Point defects in crystals that contain silicon: calculated substitution energy, change in volume per atom and distance to the site's neighbours

The table below lists the substitution energy, change in volume per atom and distance to the site's neighbours of 10 point defects in crystals that contain silicon, all calculated with MACE-MPA-0+D3(BJ) in MACE.

```json
[
  {"crystal": "TiSi5N8", "crystal structure": "Pm", "defect": "O-doped, cell of 28 atoms", "substitution energy (eV)": -2.45, "change in volume (%)": 0.19, "mean distance to neighbours (Å)": 1.82},
  {"crystal": "Si5SnC6", "crystal structure": "P3m1", "defect": "P-doped, cell of 36 atoms", "substitution energy (eV)": 1.10, "change in volume (%)": -0.35, "mean distance to neighbours (Å)": 1.83},
  {"crystal": "SiGeO4", "crystal structure": "I4_1md", "defect": "Ga-doped, cell of 36 atoms", "substitution energy (eV)": 0.62, "change in volume (%)": 0.19, "mean distance to neighbours (Å)": 1.94},
  {"crystal": "Si3Ge3N8", "crystal structure": "P-6", "defect": "Sb-doped, cell of 28 atoms", "substitution energy (eV)": 2.91, "change in volume (%)": 2.33, "mean distance to neighbours (Å)": 1.97},
  {"crystal": "MgSiO3", "crystal structure": "Cmcm", "defect": "In-doped, cell of 60 atoms", "substitution energy (eV)": 5.00, "change in volume (%)": 3.43, "mean distance to neighbours (Å)": 2.09},
  {"crystal": "ThSiO4", "crystal structure": "I4_1/amd", "defect": "Y-doped, cell of 48 atoms", "substitution energy (eV)": 2.55, "change in volume (%)": -0.77, "mean distance to neighbours (Å)": 2.39},
  {"crystal": "SiSnS4", "crystal structure": "P-4m2", "defect": "Br-doped, cell of 24 atoms", "substitution energy (eV)": 0.36, "change in volume (%)": 2.51, "mean distance to neighbours (Å)": 2.45},
  {"crystal": "SiGe", "crystal structure": "R-3m", "defect": "As-doped, cell of 28 atoms", "substitution energy (eV)": -0.01, "change in volume (%)": 0.01, "mean distance to neighbours (Å)": 2.46},
  {"crystal": "Ti4Pt4SiGe3", "crystal structure": "Amm2", "defect": "Zr-doped, cell of 24 atoms", "substitution energy (eV)": -0.33, "change in volume (%)": 1.44, "mean distance to neighbours (Å)": 2.63},
  {"crystal": "IrSi", "crystal structure": "P2_13", "defect": "Fe-doped, cell of 32 atoms", "substitution energy (eV)": 0.20, "change in volume (%)": -0.88, "mean distance to neighbours (Å)": 2.63}
]
```

Knowing the change in volume per atom of a crystal in this table tells us little about its substitution energy. If we separate out the 3 crystals that contain oxygen, their mean substitution energy is 2.72 eV, against 0.25 eV for the rest. All defects here are neutral. Their energies are given for atoms exchanged with the pure elements.